**Calculated volume per atom and formation energy of crystals of space group P3m1 that contain selenium**

Calculations with r2SCAN+rVV10 in VASP 6.6.1 give the volume per atom and formation energy of 12 crystals of space group P3m1 that contain selenium, collected in the table.

```
crystal     volume per atom (Å³)  formation energy (eV/atom)
Sn2Te3Se                   30.52                      -0.074
GaIn7TeSe7                 29.60                      -0.605
GaIn7GeSe7                 28.38                      -0.471
Ti4Te7Se                   27.39                      -0.777
HfPtTe2Se2                 26.31                      -0.828
Hf2TeSe2S                  25.78                      -1.477
NbMoTeSe3                  22.73                      -0.707
PtTeSe                     22.70                      -0.429
Mo2Te2SeS                  22.30                      -0.549
WMoTe2SeS                  22.26                      -0.465
Pt2TeSe2S                  21.60                      -0.412
TaReSe2S2                  20.03                      -0.693
```

At the extremes of formation energy lie Sn2Te3Se, with -0.074 eV/atom, and Hf2TeSe2S, with -1.477 eV/atom. The data give no clear link between the volume per atom and the formation energy.